Below are formation energies for 8 crystals that contain germanium. The values come from r2SCAN calculations run in VASP. Unlike the other columns, the mean atomic mass needs no calculation. The formula fixes it.

| crystal | mean atomic mass (u) | formation energy (eV/atom) |
|---|---|---|
| TiCoSiGe (Pmn2_1) | 51.88 | −0.347 |
| Si5Ge6Sn (Pm) | 57.91 | 0.048 |
| SiGe15 (P3m1) | 69.85 | 0.020 |
| ZnGeAs2 (P-4m2) | 71.96 | −0.205 |
| Sc2GeTe4 (I-4m2) | 96.13 | −0.943 |
| Ge2SnTe3 (Cm) | 107.80 | −0.101 |
| Ge2SnTe3 (Immm) | 107.80 | −0.075 |
| Ge2BiSbTe5 (Cm) | 123.78 | −0.074 |

Of all entries, Si5Ge6Sn shows the highest formation energy (0.048 eV/atom) and Sc2GeTe4 the lowest (−0.943 eV/atom). In this table, formation energy and mean atomic mass show no clear relation.